### Table of crystals of three elements with their mean nearest-neighbour distance and formation energy

Here we compare 12 crystals of three elements by their mean nearest-neighbour distance and formation energy. All values come from calculations with SevenNet-l3i5 in SevenNet 0.13.0.

```
crystal   structure  mean nearest-neighbour distance (Å)  formation energy (eV/atom)
YAl3F12       Im-3m                                1.828                      −3.668
Zr3NbO8      I4/mmm                                2.202                      −2.992
KTaO3          Amm2                                2.146                      −2.669
TiNb2N3        C2/m                                2.157                      −1.203
Ca3BN3       P4/mmm                                1.911                      −1.116
Ta3Al3N8        P-6                                1.882                      −1.084
ZrNbP          Pnma                                2.612                      −0.859
Sc2BN3        P-3m1                                2.072                      −0.721
BaMgAs       I4/mmm                                2.845                      −0.421
VW2Si6         Fmmm                                2.587                      −0.383
Ta2NbRu3     P4/mmm                                2.742                      −0.268
CoIrRu         P3m1                                2.633                       0.051
```

Of all entries, CoIrRu has the highest formation energy, at 0.051 eV/atom, and YAl3F12 the lowest formation energy, at −3.668 eV/atom. In most cases, a crystal with a higher formation energy also shows a larger mean nearest-neighbour distance. Ta3Al3N8 runs against this tendency: its formation energy is higher than that of Zr3NbO8 (−1.084 eV/atom against −2.992 eV/atom), yet its mean nearest-neighbour distance is smaller (1.882 Å against 2.202 Å).